### Calculated density, volume per atom and formation energy of crystals that contain indium

The following table contains calculated values of density, volume per atom and formation energy for 10 crystals that contain indium. The calculations were carried out in VASP with LDA.

```json
[
  {"crystal": "Al2GaInO6", "structure": "P-3m1", "density (g/cm³)": 5.55, "volume per atom (Å³)": 10.010, "formation energy (eV/atom)": -2.73},
  {"crystal": "La2Sc2InN5", "structure": "C2/m", "density (g/cm³)": 6.62, "volume per atom (Å³)": 13.864, "formation energy (eV/atom)": -1.45},
  {"crystal": "Al5InN6", "structure": "P4/mmm", "density (g/cm³)": 5.14, "volume per atom (Å³)": 8.980, "formation energy (eV/atom)": -1.24},
  {"crystal": "NbIn2SbO8", "structure": "P2", "density (g/cm³)": 6.71, "volume per atom (Å³)": 11.808, "formation energy (eV/atom)": -2.27},
  {"crystal": "GaIn5As5P", "structure": "Pm", "density (g/cm³)": 5.57, "volume per atom (Å³)": 26.078, "formation energy (eV/atom)": -0.22},
  {"crystal": "Zr2Al3In3", "structure": "P-4m2", "density (g/cm³)": 6.68, "volume per atom (Å³)": 18.877, "formation energy (eV/atom)": -0.33},
  {"crystal": "Al2InN3", "structure": "Cm", "density (g/cm³)": 4.98, "volume per atom (Å³)": 11.715, "formation energy (eV/atom)": -1.18},
  {"crystal": "InCuTe2", "structure": "P4/mmm", "density (g/cm³)": 7.52, "volume per atom (Å³)": 23.921, "formation energy (eV/atom)": -0.01},
  {"crystal": "Ga5InSbAs5", "structure": "P3m1", "density (g/cm³)": 5.55, "volume per atom (Å³)": 23.941, "formation energy (eV/atom)": -0.22},
  {"crystal": "AlIn3As4", "structure": "Cc", "density (g/cm³)": 5.33, "volume per atom (Å³)": 26.117, "formation energy (eV/atom)": -0.26}
]
```

The volume per atom does not follow the density in any clear way for the crystals listed here. Density equals mean atomic mass divided by volume per atom. With the mass in u and the volume in Å³, a factor of 1.6605 converts the quotient to g/cm³. NbIn2SbO8 and Zr2Al3In3 have nearly the same density, 6.71 g/cm³ and 6.68 g/cm³, but clearly different values of volume per atom: 11.808 Å³ for NbIn2SbO8 and 18.877 Å³ for Zr2Al3In3. The 5 crystals that contain aluminium have a mean density of 5.54 g/cm³. For the others, a mean of 6.39 g/cm³ is found. Whether all of these crystals can be made is not shown by calculations of this kind, and some of them exist only on paper.